## Table of density of states at the Fermi level and density of states near the Fermi level for crystals that contain sulfur

The following table holds calculated values. It gives the density of states at the Fermi level and density of states near the Fermi level for 6 crystals that contain sulfur. The calculations used LDA in SIESTA. The crystal structures had been relaxed beforehand with a different method, PBE+D3(BJ). The formula of each crystal gives its mean atomic mass. No calculation is involved in that value.

| crystal | structure | DOS at the Fermi level (states/eV per atom) | DOS within 0.2 eV of the Fermi level (states/eV per atom) | mean atomic mass (u) |
|---|---|---|---|---|
| VMoSe3S | P3m1 | 0.34 | 0.408 | 69.3 |
| NbWSeS3 | P3m1 | 0.45 | 0.462 | 75.3 |
| TiSeS | P-3m1 | 0.35 | 0.269 | 53.0 |
| TaSnSe2S2 | P3m1 | 0.48 | 0.493 | 87.0 |
| ReMoSe2S2 | P3m1 | 0.53 | 0.497 | 84.0 |
| ReWSe2S2 | P3m1 | 0.55 | 0.506 | 98.7 |

No crystal in the table has a density of states at the Fermi level above that of ReWSe2S2, which is 0.55 states/eV per atom. None has a density of states at the Fermi level below that of VMoSe3S, which is 0.34 states/eV per atom. As a rule, a higher density of states at the Fermi level goes with a higher density of states near the Fermi level in this table. TiSeS and VMoSe3S form an exception. TiSeS has the higher density of states at the Fermi level of the two, with 0.35 states/eV per atom against 0.34 states/eV per atom. Its density of states near the Fermi level, however, is lower, with 0.269 states/eV per atom against 0.408 states/eV per atom.